Data for crystals of space group I4/mmm that contain cobalt: density, elastic constant C13 and elastic constant C11

The following table contains calculated values of the density, elastic constant C13 and elastic constant C11 for 12 crystals of space group I4/mmm that contain cobalt. The calculations were carried out in LAMMPS with EAM.

```json
[
  {"crystal": "CoNi8", "density (g/cm³)": 8.92, "C13 (GPa)": 148.5, "C11 (GPa)": 317.3},
  {"crystal": "Al4CoNi2Pt", "density (g/cm³)": 7.38, "C13 (GPa)": 116.5, "C11 (GPa)": 55.4},
  {"crystal": "Co2Ag", "density (g/cm³)": 9.37, "C13 (GPa)": 135.9, "C11 (GPa)": 235.3},
  {"crystal": "Fe2CoNi", "density (g/cm³)": 8.37, "C13 (GPa)": 128.2, "C11 (GPa)": 153.6},
  {"crystal": "Fe2CoPd", "density (g/cm³)": 9.21, "C13 (GPa)": 143.5, "C11 (GPa)": 183.0},
  {"crystal": "FeCo4", "density (g/cm³)": 8.62, "C13 (GPa)": 150.8, "C11 (GPa)": 266.7},
  {"crystal": "Fe2CoPt", "density (g/cm³)": 12.76, "C13 (GPa)": 167.0, "C11 (GPa)": 192.4},
  {"crystal": "Ti3Co4", "density (g/cm³)": 6.57, "C13 (GPa)": 131.4, "C11 (GPa)": 154.5},
  {"crystal": "Co2NiPt", "density (g/cm³)": 13.14, "C13 (GPa)": 177.4, "C11 (GPa)": 232.3},
  {"crystal": "FeCo2Ni", "density (g/cm³)": 8.62, "C13 (GPa)": 150.2, "C11 (GPa)": 195.6},
  {"crystal": "Co3Pd2", "density (g/cm³)": 10.17, "C13 (GPa)": 171.1, "C11 (GPa)": 280.6},
  {"crystal": "Fe4Co3Ni", "density (g/cm³)": 8.35, "C13 (GPa)": 158.8, "C11 (GPa)": 302.1}
]
```

Crystals with a higher elastic constant C13 mostly have a higher density as well. Fe4Co3Ni and Co2Ag run against this tendency. Although Fe4Co3Ni has the higher elastic constant C13 (158.8 GPa, compared with 135.9 GPa for Co2Ag), its density of 8.35 g/cm³ is lower than the 9.37 g/cm³ of Co2Ag. In this set, the elastic constant C13 is highest for Co2NiPt and lowest for Al4CoNi2Pt, with values of 177.4 GPa and 116.5 GPa. Along Fe2CoNi 128.2 GPa, Fe2CoPd 143.5 GPa, Fe2CoPt 167.0 GPa, where only one element moves down its group, each step is accompanied by a rise in the elastic constant C13.